Calculated minimum direct gap and effective hole mass of crystals of four elements

Below are the minimum direct gap and effective hole mass of 8 crystals of four elements, obtained from PBEsol calculations in SIESTA 5.4.2. Geometries come from a separate, earlier relaxation with rev-vdW-DF2. The mean atomic mass is not a calculated result but follows directly from the chemical formula.

\begin{tabular}{lrrrr}
\hline
crystal & structure & mean atomic mass (u) & minimum direct gap (eV) & hole mass (mₑ) \\
\hline
TaPb2BiO6 & Pmm2 & 90.0 & 1.581 & 1.34 \\
TaAlPb2O6 & P4/mmm & 71.8 & 1.357 & 0.47 \\
AlB3P2N2 & Pmm2 & 18.7 & 1.235 & 0.36 \\
AlB3As2N2 & Pmm2 & 29.7 & 0.968 & 0.30 \\
Ge4TeSe2S & Pm & 76.0 & 0.712 & 0.31 \\
LaGe2SbTe5 & P3m1 & 116.0 & 0.657 & 0.24 \\
YGeSb3Te7 & P3m1 & 118.3 & 0.451 & 0.12 \\
ScGeSb3Te7 & P3m1 & 114.7 & 0.401 & 0.10 \\
\hline
\end{tabular}

No crystal in the table exceeds TaPb2BiO6 in minimum direct gap, at 1.581 eV, and none falls below ScGeSb3Te7, at 0.401 eV. Crystals with a larger effective hole mass tend to have a larger minimum direct gap as well. One departure from this trend concerns Ge4TeSe2S and AlB3As2N2. Although the effective hole mass of Ge4TeSe2S is larger (0.31 mₑ versus 0.30 mₑ), its minimum direct gap is smaller (0.712 eV versus 0.968 eV).